**Calculation record: density, bulk modulus, volume per atom and Young's modulus of crystals that contain phosphorus**

Calculations with GFN1-xTB in tblite gave the density, bulk modulus, volume per atom and Young's modulus of 12 crystals that contain phosphorus, which the table reports.

| crystal | structure | density (g/cm³) | bulk modulus (GPa) | volume per atom (Å³) | Young's modulus (GPa) |
|---|---|---|---|---|---|
| B3AsP2 | Imm2 | 3.799 | 159 | 12.33 | 311.31 |
| Al4GaInB2P8 | Pm | 2.979 | 82 | 19.58 | 101.25 |
| Al3GaIn2P6 | P3m1 | 3.389 | 70 | 23.11 | 82.96 |
| Al2InP3 | Imm2 | 3.153 | 69 | 22.97 | 83.37 |
| Ga3InSbP3 | R3m | 4.578 | 69 | 24.42 | 75.15 |
| Al5InP6 | Cm | 2.705 | 69 | 22.29 | 86.03 |
| Al3As2P | C222_1 | 3.368 | 68 | 21.51 | 82.51 |
| AlGa4InAs2P4 | Cm | 4.193 | 68 | 22.92 | 87.37 |
| Al5GaAs3P3 | P3m1 | 3.329 | 67 | 21.71 | 85.05 |
| AlGa2As2P | I-4m2 | 4.238 | 62 | 22.67 | 81.53 |
| In2AsP | Pmm2 | 5.107 | 60 | 27.27 | 50.27 |
| In6SbAsP4 | C2 | 5.021 | 58 | 27.82 | 47.66 |

Across the table, the volume per atom mostly decreases as the Young's modulus increases. Compared with Al3As2P, AlGa4InAs2P4 has a higher Young's modulus (87.37 GPa against 82.51 GPa) but a volume per atom that is larger (22.92 Å³ against 21.51 Å³). This pair runs against the tendency. Likewise, Al3GaIn2P6 has a higher Young's modulus than AlGa2As2P (82.96 GPa against 81.53 GPa) and still shows a larger volume per atom (23.11 Å³ against 22.67 Å³). Splitting the table gives 8 crystals that contain indium, with a mean volume per atom of 23.80 Å³. The other crystals average 19.55 Å³.